Crystals of three elements: band gap and minimum optical phonon frequency

The following table gives calculated values of band gap and minimum optical phonon frequency for 11 crystals of three elements. All calculations used PBE and were run in VASP 6.6.1.

| crystal | structure | band gap (eV) | min. optical phonon at Γ (cm⁻¹) |
|---|---|---|---|
| Ti3PtS8 | R-3m | 0.16 | −166.3 |
| TiBiO3 | cubic perovskite | 0.00 | −83.0 |
| NaFeN | P6_3mc | 0.30 | 52.6 |
| ZrCoP2 | P4/nmm | 0.00 | 96.1 |
| MgZn5O6 | P31m | 1.12 | 97.2 |
| Si2GeC | P3m1 | 0.00 | 104.7 |
| NaLiCl2 | R-3m | 5.45 | 105.9 |
| KMgF3 | cubic perovskite | 6.97 | 143.9 |
| BeSO4 | I-4 | 6.93 | 163.9 |
| ZrSi5C6 | P31m | 1.32 | 165.6 |
| AlBO3 | R-3c | 5.82 | 304.6 |

Of all entries, AlBO3 has the highest minimum optical phonon frequency (304.6 cm⁻¹) and Ti3PtS8 the lowest (−166.3 cm⁻¹). Crystals with a larger band gap tend to have a higher minimum optical phonon frequency as well. The trend does not hold for every pair. NaFeN has the larger band gap (0.30 eV against 0.00 eV), yet its minimum optical phonon frequency is lower than that of Si2GeC (52.6 cm⁻¹ against 104.7 cm⁻¹). The table of phonon frequencies should be read with one convention in mind: a negative value marks an imaginary frequency. Where such a value occurs, the structure is not stable in this form.